Given: the formation energy, density and mean nearest-neighbour distance of 12 crystals that contain zirconium, as calculated with PET-OMat-S+D3(BJ) in UPET 0.3.1.

| crystal | formation energy (eV/atom) | density (g/cm³) | mean nearest-neighbour distance (Å) |
|---|---|---|---|
| ZrTe5 (Cmcm) | -0.48 | 6.3 | 2.89 |
| Zr3Ge3N8 (C2) | -0.80 | 5.6 | 1.90 |
| ZrHfSn3Se5S5 (P3m1) | -0.89 | 5.5 | 2.63 |
| ZrHfSnSe6 (P312) | -0.96 | 6.4 | 2.69 |
| Zr2Pt2SiGe (R3m) | -1.01 | 9.8 | 2.62 |
| Zr3TiSe8 (Pmm2) | -1.13 | 5.3 | 2.56 |
| ZrHfSe3S (Cm) | -1.43 | 6.3 | 2.61 |
| Zr3Se2S4 (C2/m) | -1.56 | 4.5 | 2.58 |
| Cs4ZrHfI12 (R-3m) | -1.58 | 4.9 | 3.13 |
| ZrHfS4 (P-1) | -1.69 | 5.1 | 2.54 |
| Cs4ZrHfI7Br5 (P1) | -1.74 | 4.7 | 3.01 |
| ZrCl2 (R3m) | -1.96 | 4.3 | 2.60 |

Of these, Cs4ZrHfI12 has the largest mean nearest-neighbour distance (3.13 Å) and Zr3Ge3N8 the smallest mean nearest-neighbour distance (1.90 Å). The mean nearest-neighbour distance gives no clear guide to the density here.